### Films with (001) faces: surface energy and mean nearest-neighbour distance

The surface energy and mean nearest-neighbour distance of 9 films with (001) faces were computed at the PET-OMat-S level with UPET 0.3.1. The table below collects the results.

| crystal | crystal structure | film | surface energy (J/m²) | mean nearest-neighbour distance (Å) |
|---|---|---|---|---|
| PbTe(001) | rock salt | 16.1 Å | 0.142 | 3.1665 |
| KNaTe(001) | Pnma | 9.4 Å | 0.254 | 3.1719 |
| AuSn4(001) | Ccce | 13.1 Å | 0.412 | 2.8312 |
| OsSbS(001) | P2_1/c | 8.7 Å | 1.186 | 2.3906 |
| ThPd(001) | Pnma | 8.7 Å | 1.274 | 2.8785 |
| Pd(001) | fcc | 11.6 Å | 1.476 | 2.7758 |
| HfNi4As2(001) | P4_2/mnm | 9.4 Å | 1.516 | 2.3968 |
| Ni2Ge(001) | Pnma | 7.3 Å | 1.606 | 2.3896 |
| Al3Rh2Ir(001) | C2/m | 6.3 Å | 1.779 | 2.5644 |

The largest mean nearest-neighbour distance was found for KNaTe(001), at 3.1719 Å. The smallest mean nearest-neighbour distance belonged to Ni2Ge(001), at 2.3896 Å. Surface energy and mean nearest-neighbour distance tended to move in opposite directions: where the surface energy was higher, the mean nearest-neighbour distance was mostly smaller. One exception was Pd(001): its surface energy was higher than that of OsSbS(001) (1.476 J/m² against 1.186 J/m²), yet its mean nearest-neighbour distance was larger (2.7758 Å against 2.3906 Å).